## A table of crystals that contain mercury: density and mean nearest-neighbour distance

Using LDA in CP2K 2026.2, we calculated the density and mean nearest-neighbour distance of 10 crystals that contain mercury, and the results are collected in the table below. The figure for mean atomic mass is no product of the calculations: the formula fixes it.

| crystal | structure | density (g/cm³) | mean nearest-neighbour distance (Å) | mean atomic mass (u) |
|---|---|---|---|---|
| Mg2ZnCd2HgO6 | Cm | 6.429 | 2.01 | 52.95 |
| CdHg3O4 | Pm | 10.913 | 2.06 | 97.27 |
| Cu2HgSiTe4 | Aem2 | 6.637 | 2.57 | 108.27 |
| Hg4Se3S | P-43m | 8.155 | 2.57 | 133.92 |
| Mn5HgTe4Se2 | P3m1 | 5.566 | 2.59 | 95.30 |
| Al2HgTe4 | I-4 | 5.867 | 2.64 | 109.28 |
| CdHgTeSe | Pmm2 | 7.023 | 2.68 | 129.89 |
| HgSb | Pbca | 9.494 | 2.75 | 161.18 |
| Hg3Bi2 | Pn-3m | 10.429 | 2.98 | 203.95 |
| Y2ZnHg | Heusler | 8.197 | 3.08 | 110.95 |

Of all the crystals here, Y2ZnHg has the largest mean nearest-neighbour distance, at 3.08 Å, and Mg2ZnCd2HgO6 the smallest mean nearest-neighbour distance, at 2.01 Å. On the whole, crystals with a larger mean nearest-neighbour distance also have a higher mean atomic mass, though the rule is not strict. One pair that breaks the pattern is Al2HgTe4 and Hg4Se3S. Although Al2HgTe4 has a larger mean nearest-neighbour distance (2.64 Å, compared with 2.57 Å for Hg4Se3S), its mean atomic mass is lower (109.28 u, compared with 133.92 u).

As a rule, LDA underestimates volumes by a small margin, so the densities it gives are somewhat high.